Mean nearest-neighbour distance and formation energy of crystals of space group C2/m

The table holds calculated mean nearest-neighbour distance and formation energy for 13 crystals of space group C2/m. The method was SevenNet-0, and the program was SevenNet 0.13.0. The mean atomic mass is not a calculated result. It follows from the formula.

| crystal | mean atomic mass (u) | mean nearest-neighbour distance (Å) | formation energy (eV/atom) |
|---|---|---|---|
| TaW7 | 183.48 | 2.7356 | -0.13 |
| AlGaTe3 | 95.90 | 2.7081 | -0.31 |
| CoGe | 65.78 | 2.4016 | -0.27 |
| WP2 | 81.93 | 2.3974 | -0.46 |
| Y4PClO4 | 48.60 | 2.3708 | -2.96 |
| GaInN2 | 53.14 | 2.1869 | 0.13 |
| Mg5CdO6 | 27.49 | 2.1304 | -2.40 |
| Ba2CuAg3O4 | 72.58 | 2.1248 | -1.23 |
| Ti7C2N5 | 30.65 | 2.1216 | -1.58 |
| YGa6InN8 | 45.88 | 2.0923 | -0.20 |
| ZrHfO4 | 55.62 | 2.0770 | -3.47 |
| Y2Hf2O7 | 58.80 | 2.0261 | -3.54 |
| Hf3GeO8 | 61.34 | 1.9977 | -3.05 |

Of all the crystals, TaW7 has the largest mean nearest-neighbour distance. It is 2.7356 Å. At the other end stands Hf3GeO8, with 1.9977 Å. As a rule, the mean nearest-neighbour distance is larger in the crystals whose formation energy is higher. The rule is not strict. Not every pair follows the trend. Take YGa6InN8 and Y4PClO4, with a formation energy of -0.20 eV/atom and -2.96 eV/atom. The mean nearest-neighbour distance values are 2.0923 Å and 2.3708 Å. So the mean nearest-neighbour distance of YGa6InN8 is smaller, against the trend.